# Table of formation energy and band gap on the k-point mesh for crystals of space group Fdd2

Below are calculated values of the formation energy and band gap on the k-point mesh for 14 crystals of space group Fdd2. The method is PBE+U, and the program is VASP. A gap below 0.1 eV counts as zero.

| crystal | formation energy (eV/atom) | gap on the k-point mesh (eV) |
|---|---|---|
| Gd2Mg2Al | -0.106 | 0.0 |
| Ni2Te2O9 | -1.039 | 0.0 |
| Fe2S2O9 | -1.086 | 0.9 |
| NiAg2Ge2O6 | -1.411 | 0.8 |
| Mn2Os2O9 | -1.522 | 0.2 |
| Mn2Fe2O7 | -1.552 | 1.0 |
| RbK2Fe2O4 | -1.592 | 1.9 |
| Na2CoSn2O6 | -1.814 | 0.8 |
| Na2NiGe2O6 | -1.966 | 2.7 |
| Na2CoGe2O6 | -2.011 | 2.0 |
| V2Fe2O7 | -2.098 | 1.8 |
| Tl2NiSi2O6 | -2.225 | 3.1 |
| V3AgF10 | -2.936 | 1.3 |
| CaVOF4 | -3.409 | 2.6 |

Crystals with a higher formation energy mostly have a smaller band gap on the k-point mesh. There are exceptions. Na2NiGe2O6 and V3AgF10 go against this tendency. The formation energy of Na2NiGe2O6 is higher, -1.966 eV/atom against -2.936 eV/atom. Yet its band gap on the k-point mesh is larger, 2.7 eV against 1.3 eV. The formation energy is highest for Gd2Mg2Al, with -0.106 eV/atom. It is lowest for CaVOF4, with -3.409 eV/atom.